## Minimum optical phonon frequency, shear modulus and transverse speed of sound for a set of crystals that contain thorium

The table below lists the calculated minimum optical phonon frequency, shear modulus and transverse speed of sound of 8 crystals that contain thorium. All values were obtained with MACE-MPA-0 in MACE.

| crystal | structure | min. optical phonon at Γ (cm⁻¹) | shear modulus (GPa) | transverse speed of sound (km/s) |
|---|---|---|---|---|
| ThAu | Cmcm | 48 | 15.2 | 1.06 |
| ThAl8Fe4 | I4/mmm | 97 | 74.8 | 3.62 |
| ThB2C | R-3m | 81 | 90.3 | 3.20 |
| ThFe2SiC | Cmcm | 80 | 63.1 | 2.64 |
| Th2GaH4 | I4/mcm | -40 | 56.2 | 2.43 |
| ThCo2Si2 | I4/mmm | 119 | 81.1 | 3.06 |
| Th2Au3Pd | P-6m2 | 39 | 16.4 | 1.08 |
| ThBaTe4 | C2/m | 34 | 12.1 | 1.34 |

The highest shear modulus in the table belongs to ThB2C, at 90.3 GPa, and the lowest to ThBaTe4, at 12.1 GPa. The shear modulus and the transverse speed of sound tend to rise together: a higher shear modulus usually comes with a higher transverse speed of sound. An exception is found in ThAu and ThBaTe4. The shear modulus is 15.2 GPa for ThAu and 12.1 GPa for ThBaTe4, so ThAu has the higher shear modulus, while its transverse speed of sound, 1.06 km/s, is lower than that of ThBaTe4, 1.34 km/s. When reading the phonon table, treat each negative frequency as an imaginary one. A structure with an imaginary frequency is not stable in this form.